### Crystals of two elements and their mean nearest-neighbour distance and elastic constant C33

We report the mean nearest-neighbour distance and elastic constant C33 of 10 crystals of two elements. The values were obtained from rev-vdW-DF2 calculations in CP2K 2026.2.

```
crystal,structure,mean nearest-neighbour distance (Å),C33 (GPa)
WC,wurtzite,1.976,583.07
WN,wurtzite,1.993,671.11
ScB2,P6/mmm,2.045,371.22
InN,wurtzite,2.188,210.26
TiSe2,CdI2 type,2.562,42.35
WAs2,I4/mcm,2.601,228.76
Ta2Si,antifluorite,2.609,195.33
TaAs,I4_1md,2.621,237.99
CdCl2,R-3m,2.680,22.83
GeSe,R3m,2.692,40.30
```

The largest mean nearest-neighbour distance in the table belongs to GeSe, at 2.692 Å, and the smallest mean nearest-neighbour distance to WC, at 1.976 Å. On the whole, the elastic constant C33 and the mean nearest-neighbour distance move in opposite directions, with a higher elastic constant C33 mostly matching a smaller mean nearest-neighbour distance. TaAs and TiSe2 run against this tendency. TaAs has the higher elastic constant C33 of the two (237.99 GPa against 42.35 GPa), yet its mean nearest-neighbour distance is larger (2.621 Å against 2.562 Å).